### Calculated change in volume per atom and distance to the site's neighbours of point defects in crystals that contain sulfur

For 9 point defects in crystals that contain sulfur, the change in volume per atom and distance to the site's neighbours were calculated with PBEsol, using VASP 6.6.1, and are collected in the table that follows.

```
crystal    crystal structure                                           defect  change in volume (%)  mean distance to neighbours (Å)
RbYS2                   R-3m                       Ba-doped, cell of 28 atoms                  -1.6                            3.171
NaS                    P-62m                                         8.33% Cl                  -0.4                            2.817
Cd3TeSeS                P3m1                       Ga-doped, cell of 36 atoms                  -0.3                            2.497
SrS2                  I4/mcm                       Br-doped, cell of 24 atoms                   2.0                            2.756
VCu3S4                 I-42m                       Mo-doped, cell of 32 atoms                   0.7                            2.242
ZnS                 wurtzite                                         5.56% Ga                   1.2                            2.442
Pb2SeS                  R-3m  25% P, +1.5% biaxial strain in the (0001) plane                  -1.3                            2.923
LiCo2S2O2                 Cm                                            25% P                   8.2                            2.241
PbSnS2                P4/mmm                       Bi-doped, cell of 32 atoms                  -0.3                            2.853
```

The largest change in volume per atom in the table belongs to LiCo2S2O2 with 25% P (8.2 %), the smallest to Ba-doped RbYS2 (-1.6 %). A general tendency may be observed here: the larger the distance to the site's neighbours, the smaller, as a rule, the change in volume per atom.

Consider, as a counterexample, Br-doped SrS2 and Mo-doped VCu3S4. The distance to the site's neighbours is 2.756 Å for Br-doped SrS2 and 2.242 Å for Mo-doped VCu3S4, whereas the change in volume per atom is 2.0 % and 0.7 %, so the change in volume per atom of Br-doped SrS2 is larger despite its larger distance to the site's neighbours. Although the distance to the site's neighbours of Mo-doped VCu3S4, 2.242 Å, is close to that of LiCo2S2O2 with 25% P, 2.241 Å, their changes in volume per atom differ clearly: 0.7 % against 8.2 %.